The lattice parameter a and Young's modulus shown in the table for 8 crystals of space group Im-3m that contain iridium are not measured but computed, using PBEsol as implemented in VASP 6.6.1.

| crystal | a (Å) | Young's modulus (GPa) |
|---|---|---|
| Sc3AlIr4 | 6.28 | 236.4 |
| ScAl3Ir4 | 6.08 | 294.5 |
| AlGa3Ir4 | 6.03 | 176.8 |
| Al3GaIr4 | 6.00 | 262.4 |
| Ga4CoIr3 | 5.98 | 156.1 |
| Al4RhIr3 | 5.97 | 301.4 |
| Al4Rh3Ir | 5.95 | 270.0 |
| Ga4Co3Ir | 5.80 | 180.1 |

The two ends of the table in lattice parameter a are Sc3AlIr4, with 6.28 Å, and Ga4Co3Ir, with 5.80 Å, the former having the largest lattice parameter a and the latter the smallest lattice parameter a. No clear trend emerges when the Young's modulus is set against the lattice parameter a for the crystals listed here. The 4 crystals that contain gallium have a mean lattice parameter a of 5.95 Å, compared with 6.07 Å for the remaining ones.